This table covers 6 point defects in crystals that contain silicon. It shows change in volume per atom and gap between filled and empty levels. Each value is an optPBE-vdW result from VASP.

| crystal | crystal structure | defect | change in volume (%) | gap between filled and empty levels (eV) |
|---|---|---|---|---|
| SiS2 | CdI2 type | V-doped, cell of 27 atoms | 0.4 | 0.00 |
| Si | Ia-3 | 1.56% Bi | 1.3 | 0.00 |
| CaSiO3 | cubic perovskite | Bi-doped, cell of 40 atoms | 9.3 | 0.00 |
| MgCu2SiS4 | Pmn2_1 | Sb-doped, cell of 32 atoms | 3.6 | 0.02 |
| Si3N4 | P31c | Pt-doped, cell of 28 atoms | 3.1 | 0.53 |
| SiO2 | I-42d | 6.25% Fe | 0.5 | 0.80 |

No clear link between gap between filled and empty levels and change in volume per atom appears here.